This table gathers calculated values of the change in volume per atom, distance to the site's neighbours and density of states near the Fermi level for 15 palladium-doped crystals. All of them come from HSE06 calculations run in the unnamed plane-wave code.

<table>
<tr><th>crystal</th><th>crystal structure</th><th>defect</th><th>change in volume (%)</th><th>mean distance to neighbours (Å)</th><th>DOS within 0.4 eV of the Fermi level (states/eV per atom)</th></tr>
<tr><td>IrO2</td><td>P4_2/mnm</td><td>Pd-doped, cell of 24 atoms</td><td>0.038</td><td>1.98</td><td>0.343</td></tr>
<tr><td>RuO2</td><td>P4_2/mnm</td><td>Pd-doped, cell of 24 atoms</td><td>0.274</td><td>1.99</td><td>0.215</td></tr>
<tr><td>NbN</td><td>WC type</td><td>Pd-doped, cell of 36 atoms</td><td>0.220</td><td>2.38</td><td>0.098</td></tr>
<tr><td>HfN</td><td>rock salt</td><td>Pd-doped, cell of 32 atoms</td><td>1.136</td><td>2.43</td><td>0.235</td></tr>
<tr><td>SrNi2Ge</td><td>P6_3/mmc</td><td>Pd-doped, cell of 32 atoms</td><td>1.081</td><td>2.54</td><td>0.424</td></tr>
<tr><td>AlCu</td><td>C2/m</td><td>Pd-doped, cell of 30 atoms</td><td>0.810</td><td>2.63</td><td>0.164</td></tr>
<tr><td>Cu3Au</td><td>Cu3Au type</td><td>Pd-doped, cell of 32 atoms</td><td>-0.839</td><td>2.64</td><td>0.210</td></tr>
<tr><td>AlPt3</td><td>Cu3Au type</td><td>Pd-doped, cell of 32 atoms</td><td>-0.045</td><td>2.74</td><td>0.502</td></tr>
<tr><td>CuPt7</td><td>Fm-3m</td><td>Pd-doped, cell of 32 atoms</td><td>-0.096</td><td>2.75</td><td>0.845</td></tr>
<tr><td>W</td><td>bcc</td><td>Pd-doped, cell of 32 atoms</td><td>-0.087</td><td>2.76</td><td>0.362</td></tr>
<tr><td>TiPt3</td><td>P6_3/mmc</td><td>Pd-doped, cell of 32 atoms</td><td>-0.098</td><td>2.76</td><td>0.239</td></tr>
<tr><td>VPt3</td><td>I4/mmm</td><td>Pd-doped, cell of 32 atoms</td><td>-0.242</td><td>2.76</td><td>0.583</td></tr>
<tr><td>PtMo3</td><td>Pm-3n</td><td>Pd-doped, cell of 32 atoms</td><td>-0.094</td><td>2.76</td><td>0.784</td></tr>
<tr><td>MnPt3</td><td>Cu3Au type</td><td>Pd-doped, cell of 32 atoms</td><td>0.007</td><td>2.77</td><td>0.494</td></tr>
<tr><td>Ti</td><td>hcp</td><td>Pd-doped, cell of 36 atoms</td><td>-0.605</td><td>2.89</td><td>0.715</td></tr>
</table>

The largest change in volume per atom in this set belongs to Pd-doped HfN (1.136 %), and the smallest change in volume per atom belongs to Pd-doped Cu3Au (-0.839 %). The two properties tend to move in opposite directions: where the change in volume per atom is larger, the distance to the site's neighbours is usually smaller. The comparison between Pd-doped MnPt3 and Pd-doped Cu3Au departs from this pattern, since Pd-doped MnPt3 has the larger change in volume per atom, 0.007 % against -0.839 %, while its distance to the site's neighbours is larger, 2.77 Å against 2.64 Å. Likewise, Pd-doped SrNi2Ge has a larger change in volume per atom than Pd-doped IrO2 (1.081 % against 0.038 %), and still the distance to the site's neighbours of Pd-doped SrNi2Ge is larger, with 2.54 Å compared with 1.98 Å.